For 7 point defects in crystals that contain tellurium, the distance to the site's neighbours, change in volume per atom, maximum gap near the Fermi level and substitution energy were calculated with r2SCAN+rVV10. The calculations were done in the unnamed code. The table shows the results.

| crystal | crystal structure | defect | mean distance to neighbours (Å) | change in volume (%) | max. gap near the Fermi level (eV) | substitution energy (eV) |
|---|---|---|---|---|---|---|
| GeSb2Te4 | R3m | Tl-doped, cell of 28 atoms | 3.022 | 1.0 | 0.21 | -0.15 |
| GeSb4Te7 | P-3m1 | Mg-doped, cell of 48 atoms | 2.993 | -1.5 | 0.42 | -1.55 |
| MgPbTeSe | R3m | Al-doped, cell of 28 atoms | 2.938 | -2.1 | 0.59 | 1.14 |
| ZnCd2Te3 | Imm2 | In-doped, cell of 30 atoms | 2.930 | 2.5 | 1.00 | 1.11 |
| Mo4Te5S3 | Cm | Se-doped, cell of 24 atoms | 2.548 | 0.8 | 0.67 | 0.41 |
| Mo3TeSeS4 | Cm | P-doped, cell of 45 atoms | 2.408 | -0.9 | 0.80 | 1.72 |
| PbTe | rock salt | Cd-doped, cell of 32 atoms | 3.122 | -1.2 | 0.68 | 0.39 |

Among these crystals, the substitution energy is highest for P-doped Mo3TeSeS4, with 1.72 eV. It is lowest for Mg-doped GeSb4Te7, with -1.55 eV. Crystals with a larger distance to the site's neighbours tend to have a lower substitution energy. This is a general trend and not a strict rule. The trend does not hold for Al-doped MgPbTeSe and Se-doped Mo4Te5S3. Al-doped MgPbTeSe has a distance to the site's neighbours of 2.938 Å, while Se-doped Mo4Te5S3 has 2.548 Å. However, Al-doped MgPbTeSe has a substitution energy of 1.14 eV, which is higher than the 0.41 eV of Se-doped Mo4Te5S3. Every defect in this list is neutral. Atoms are exchanged with the pure elements to form it, and the energies are given on that basis.